## Results for crystals of space group I-4m2: Debye temperature, elastic constant C12 and lattice parameter a

The table lists the calculated Debye temperature, elastic constant C12 and lattice parameter a of 12 crystals of space group I-4m2. All values were obtained with Stillinger-Weber in LAMMPS.

| crystal | elastic Debye temperature (K) | C12 (GPa) | a (Å) |
|---|---|---|---|
| Cd2HgTe3 | 169.9 | 25.6 | 4.58 |
| Cd3TeS2 | 261.5 | 28.3 | 4.24 |
| ZnCd2Se2S | 282.2 | 29.9 | 4.14 |
| Hg3Te2S | 151.8 | 33.7 | 4.41 |
| Zn2CdTe2Se | 224.4 | 36.2 | 4.28 |
| Hg3Se2S | 176.7 | 37.1 | 4.24 |
| Zn3Te2Se | 247.9 | 42.9 | 4.20 |
| Zn2CdS3 | 312.8 | 44.4 | 3.96 |
| Zn3TeSe2 | 274.6 | 45.4 | 4.11 |
| Zn4CdS5 | 301.0 | 49.0 | 3.91 |
| Zn2HgS3 | 239.9 | 53.5 | 3.94 |
| Zn5TeSe2S2 | 293.4 | 55.4 | 4.02 |

Where the lattice parameter a is larger, the elastic constant C12 is mostly lower. One deviation from the trend is found when Hg3Se2S is compared with ZnCd2Se2S: with a larger lattice parameter a (4.24 Å against 4.14 Å), Hg3Se2S nevertheless has an elastic constant C12 that is higher (37.1 GPa against 29.9 GPa). With 55.4 GPa, Zn5TeSe2S2 has the highest elastic constant C12 of all crystals in the table, whereas the elastic constant C12 of Cd2HgTe3 is lowest, at 25.6 GPa. Among the crystals in the table, 8 contain zinc. Their mean elastic constant C12 is 44.6 GPa, while that of the others is 31.2 GPa.